Calculated net spin moment per atom and band gap on the k-point mesh of crystals that contain silicon

Table contents: net spin moment per atom and band gap on the k-point mesh of 18 crystals that contain silicon, from r2SCAN calculations performed with VASP. Input structures were relaxed with PBE+U in a separate step. A gap below 0.1 eV counts as zero. Mean atomic masses are derived from the formulae and do not result from the calculations.

<table>
<tr><th>crystal</th><th>mean atomic mass (u)</th><th>net moment per atom (μB)</th><th>gap on the k-point mesh (eV)</th></tr>
<tr><td>BaFe2Si2O8 (P-3c1)</td><td>33.32</td><td>0.000</td><td>2.7</td></tr>
<tr><td>BaCo2Si2O8 (P1)</td><td>33.80</td><td>0.615</td><td>0.7</td></tr>
<tr><td>Ba2CrSi2O8 (Pba2)</td><td>39.29</td><td>0.154</td><td>0.8</td></tr>
<tr><td>Co4SiO7 (P6_3)</td><td>31.32</td><td>0.833</td><td>0.0</td></tr>
<tr><td>Ni2SiO5 (Cmc2_1)</td><td>28.18</td><td>0.250</td><td>0.0</td></tr>
<tr><td>Mn3SiO5 (C2/m)</td><td>30.32</td><td>0.000</td><td>1.4</td></tr>
<tr><td>Co2SiO5 (Cmc2_1)</td><td>28.24</td><td>0.000</td><td>0.9</td></tr>
<tr><td>MnAg2SiO5 (P4/nmm)</td><td>42.08</td><td>0.333</td><td>0.0</td></tr>
<tr><td>Mn2CdSiO5 (P4/nmm)</td><td>36.71</td><td>0.000</td><td>1.2</td></tr>
<tr><td>CaCr2Si2O8 (P-3c1)</td><td>25.25</td><td>0.000</td><td>1.5</td></tr>
<tr><td>NaMnSiO4 (Pnma)</td><td>24.29</td><td>0.572</td><td>0.2</td></tr>
<tr><td>SrCr2SiO6 (Cc)</td><td>31.57</td><td>0.600</td><td>0.6</td></tr>
<tr><td>CoAg2SiO4 (Pc)</td><td>45.84</td><td>0.377</td><td>0.0</td></tr>
<tr><td>MnSiPbO4 (Pnma)</td><td>50.60</td><td>0.000</td><td>2.7</td></tr>
<tr><td>K3MnSi2O7 (P-1)</td><td>26.18</td><td>0.308</td><td>1.0</td></tr>
<tr><td>CaCrSi2O7 (Cmcm)</td><td>23.66</td><td>0.182</td><td>0.3</td></tr>
<tr><td>Mn3FeSiO7 (P6_3)</td><td>30.06</td><td>1.533</td><td>0.0</td></tr>
<tr><td>Tl2NiSi2O6 (Fdd2)</td><td>56.33</td><td>0.182</td><td>1.9</td></tr>
</table>

In most cases the band gap on the k-point mesh is smaller where the net spin moment per atom is larger. BaCo2Si2O8 deviates from this trend: its net spin moment per atom (0.615 μB) exceeds that of Ni2SiO5 (0.250 μB), yet its band gap on the k-point mesh (0.7 eV) is larger than that of Ni2SiO5 (0.0 eV). A second exception is Tl2NiSi2O6 against Co2SiO5: the net spin moment per atom of Tl2NiSi2O6 is larger (0.182 μB against 0.000 μB), yet its band gap on the k-point mesh is larger (1.9 eV against 0.9 eV).